Calculated effective hole mass, density, formation energy and mean nearest-neighbour distance of crystals of four elements

The table below lists the effective hole mass, density, formation energy and mean nearest-neighbour distance of 19 crystals of four elements, all calculated with LDA in Quantum ESPRESSO 7.5.

```json
[
  {"crystal": "LaYAl2O6 (R32)", "hole mass (mₑ)": 0.98, "density (g/cm³)": 6.14, "formation energy (eV/atom)": -3.72, "mean nearest-neighbour distance (Å)": 1.9683},
  {"crystal": "NaLiNb2O6 (R3)", "hole mass (mₑ)": 2.38, "density (g/cm³)": 4.72, "formation energy (eV/atom)": -2.84, "mean nearest-neighbour distance (Å)": 1.9479},
  {"crystal": "Zr2GeSnO8 (Immm)", "hole mass (mₑ)": 1.65, "density (g/cm³)": 6.04, "formation energy (eV/atom)": -2.83, "mean nearest-neighbour distance (Å)": 1.9581},
  {"crystal": "NbAlPb2O6 (Pmm2)", "hole mass (mₑ)": 0.45, "density (g/cm³)": 8.82, "formation energy (eV/atom)": -2.49, "mean nearest-neighbour distance (Å)": 2.0238},
  {"crystal": "Cs2In2Br3F3 (R3m)", "hole mass (mₑ)": 1.24, "density (g/cm³)": 5.08, "formation energy (eV/atom)": -2.06, "mean nearest-neighbour distance (Å)": 2.5242},
  {"crystal": "Y2ScGaN4 (R-3m)", "hole mass (mₑ)": 0.59, "density (g/cm³)": 6.05, "formation energy (eV/atom)": -1.64, "mean nearest-neighbour distance (Å)": 2.2570},
  {"crystal": "CaZnSeS (P3m1)", "hole mass (mₑ)": 0.45, "density (g/cm³)": 3.61, "formation energy (eV/atom)": -1.23, "mean nearest-neighbour distance (Å)": 2.4505},
  {"crystal": "CrAg3BrO4 (P4/nmm)", "hole mass (mₑ)": 1.22, "density (g/cm³)": 6.32, "formation energy (eV/atom)": -1.05, "mean nearest-neighbour distance (Å)": 2.0085},
  {"crystal": "KLi2BN2 (I4/mmm)", "hole mass (mₑ)": 1.20, "density (g/cm³)": 2.33, "formation energy (eV/atom)": -0.96, "mean nearest-neighbour distance (Å)": 1.8225},
  {"crystal": "Ba2Mg4SbAs3 (Cm)", "hole mass (mₑ)": 0.26, "density (g/cm³)": 4.44, "formation energy (eV/atom)": -0.93, "mean nearest-neighbour distance (Å)": 2.8052},
  {"crystal": "NaLiZn3Te4 (P-43m)", "hole mass (mₑ)": 0.24, "density (g/cm³)": 5.04, "formation energy (eV/atom)": -0.51, "mean nearest-neighbour distance (Å)": 2.6450},
  {"crystal": "NaLiZn3Te4 (F-43m)", "hole mass (mₑ)": 0.25, "density (g/cm³)": 5.13, "formation energy (eV/atom)": -0.49, "mean nearest-neighbour distance (Å)": 2.6353},
  {"crystal": "Al4GaInP6 (P3m1)", "hole mass (mₑ)": 0.36, "density (g/cm³)": 3.20, "formation energy (eV/atom)": -0.49, "mean nearest-neighbour distance (Å)": 2.3560},
  {"crystal": "Al2InAsP2 (P3m1)", "hole mass (mₑ)": 0.22, "density (g/cm³)": 3.80, "formation energy (eV/atom)": -0.41, "mean nearest-neighbour distance (Å)": 2.4099},
  {"crystal": "Al3In3As5P (P3m1)", "hole mass (mₑ)": 0.12, "density (g/cm³)": 4.72, "formation energy (eV/atom)": -0.32, "mean nearest-neighbour distance (Å)": 2.4682},
  {"crystal": "CuBSeS (I2_12_12_1)", "hole mass (mₑ)": 0.58, "density (g/cm³)": 5.24, "formation energy (eV/atom)": -0.31, "mean nearest-neighbour distance (Å)": 2.0366},
  {"crystal": "InB2PN2 (P3m1)", "hole mass (mₑ)": 0.35, "density (g/cm³)": 5.06, "formation energy (eV/atom)": -0.29, "mean nearest-neighbour distance (Å)": 1.6567},
  {"crystal": "MgGeAsP (I2_12_12_1)", "hole mass (mₑ)": 0.21, "density (g/cm³)": 3.72, "formation energy (eV/atom)": -0.27, "mean nearest-neighbour distance (Å)": 2.3948},
  {"crystal": "AlInAg2Te4 (I-4)", "hole mass (mₑ)": 0.17, "density (g/cm³)": 5.90, "formation energy (eV/atom)": -0.23, "mean nearest-neighbour distance (Å)": 2.6629}
]
```

The largest effective hole mass in this table is that of NaLiNb2O6, 2.38 mₑ, while the smallest is that of Al3In3As5P, 0.12 mₑ. As a rule, crystals with a larger effective hole mass have a lower formation energy, though there are exceptions. Compared with Ba2Mg4SbAs3, CuBSeS has the larger effective hole mass (0.58 mₑ against 0.26 mₑ), yet its formation energy of −0.31 eV/atom is higher than the −0.93 eV/atom of Ba2Mg4SbAs3. Averaged over the 5 crystals that contain oxygen, the effective hole mass is 1.34 mₑ, compared with 0.45 mₑ for the remaining crystals.